Volume per atom, Poisson's ratio, longitudinal speed of sound and bulk modulus for a set of crystals that contain strontium

The table below lists the volume per atom, Poisson's ratio, longitudinal speed of sound and bulk modulus of 10 crystals that contain strontium, all calculated with MACE-MPA-0 in MACE.

```json
[
  {"crystal": "SrMnSn2 (I4/mmm)", "volume per atom (Å³)": 28.6, "Poisson's ratio": 0.31, "longitudinal speed of sound (km/s)": 3.1, "bulk modulus (GPa)": 33.82},
  {"crystal": "SrIn2SbP (P6_3mc)", "volume per atom (Å³)": 31.0, "Poisson's ratio": 0.29, "longitudinal speed of sound (km/s)": 3.6, "bulk modulus (GPa)": 39.06},
  {"crystal": "Sr4Pd8BiSbAs4P2 (I4mm)", "volume per atom (Å³)": 21.0, "Poisson's ratio": 0.36, "longitudinal speed of sound (km/s)": 3.6, "bulk modulus (GPa)": 68.97},
  {"crystal": "SrCd2As2 (P-3m1)", "volume per atom (Å³)": 26.5, "Poisson's ratio": 0.28, "longitudinal speed of sound (km/s)": 3.8, "bulk modulus (GPa)": 48.37},
  {"crystal": "SrCaAu4O8 (I-4)", "volume per atom (Å³)": 14.1, "Poisson's ratio": 0.30, "longitudinal speed of sound (km/s)": 4.0, "bulk modulus (GPa)": 88.05},
  {"crystal": "Sr2LiReO6 (Fm-3m)", "volume per atom (Å³)": 12.5, "Poisson's ratio": 0.28, "longitudinal speed of sound (km/s)": 5.0, "bulk modulus (GPa)": 93.31},
  {"crystal": "Ba2SrTi3O9 (P3m1)", "volume per atom (Å³)": 13.1, "Poisson's ratio": 0.29, "longitudinal speed of sound (km/s)": 5.8, "bulk modulus (GPa)": 111.97},
  {"crystal": "Sr2HfTaO6 (P4/mmm)", "volume per atom (Å³)": 13.8, "Poisson's ratio": 0.29, "longitudinal speed of sound (km/s)": 5.9, "bulk modulus (GPa)": 163.65},
  {"crystal": "BaSrHf2O6 (Fm-3m)", "volume per atom (Å³)": 14.5, "Poisson's ratio": 0.25, "longitudinal speed of sound (km/s)": 6.2, "bulk modulus (GPa)": 162.13},
  {"crystal": "SrCaSn2O6 (Pmm2)", "volume per atom (Å³)": 13.8, "Poisson's ratio": 0.27, "longitudinal speed of sound (km/s)": 6.4, "bulk modulus (GPa)": 129.86}
]
```

At one end of the range stands SrIn2SbP, with a volume per atom of 31.0 Å³, and at the other Sr2LiReO6, with 12.5 Å³. The volume per atom and the bulk modulus broadly move in opposite directions: where the volume per atom is larger, the bulk modulus is usually lower. An example of an exception is provided by BaSrHf2O6 and Sr2LiReO6. The volume per atom is larger for BaSrHf2O6 (14.5 Å³) than for Sr2LiReO6 (12.5 Å³), but the bulk modulus is higher for BaSrHf2O6, at 162.13 GPa against 93.31 GPa.